**Films with (100) faces: mean nearest-neighbour distance and work function**

For each of 15 films with (100) faces, the file records the mean nearest-neighbour distance and work function as calculated with PBEsol using the unnamed code.

| crystal | crystal structure | film | mean nearest-neighbour distance (Å) | work function (eV) |
|---|---|---|---|---|
| Li2VO2F(100) | – | 9 Å, V at the surface | 1.9103 | 3.01 |
| LuC2(100) | I4/mmm | 3.5 Å | 1.6571 | 3.86 |
| Nb8Au(100) | I4/mmm | 9.7 Å | 2.7300 | 3.91 |
| NbAl2Ni(100) | I-4m2 | 3.8 Å | 2.5130 | 3.99 |
| LaCuAuGe2(100) | I-4m2 | 10.7 Å | 2.6271 | 4.03 |
| In4CuAg(100) | I422 | 10.2 Å | 2.7199 | 4.04 |
| TaW(100) | Cmmm | 8.0 Å | 2.6676 | 4.10 |
| YRu2P2(100) | I4/mmm | 4.0 Å | 2.3894 | 4.38 |
| ThRhSi3(100) | I4mm | 4.2 Å | 2.5320 | 4.43 |
| WGeSn(100) | C2/m | 8.6 Å | 2.7349 | 4.47 |
| TaNbP2(100) | Imm2 | 5.0 Å | 2.4414 | 4.58 |
| GaNi7P2(100) | I4/mmm | 3.6 Å | 2.2201 | 4.83 |
| PdSi(100) | Pnma | 5.5 Å | 2.3922 | 5.03 |
| Mg3Zn2O5(100) | C2/m | 8.6 Å | 1.9754 | 5.11 |
| AlBP2(100) | C2/m | 17.7 Å | 2.0027 | 5.26 |

The mean nearest-neighbour distance of a crystal here gives little indication of its work function. Of the crystals listed, Li2VO2F(100) has the smallest work function (3.01 eV) and AlBP2(100) the largest (5.26 eV). Taking only the 4 crystals that contain phosphorus, the mean work function comes to 4.76 eV. The other crystals give a mean of 4.18 eV.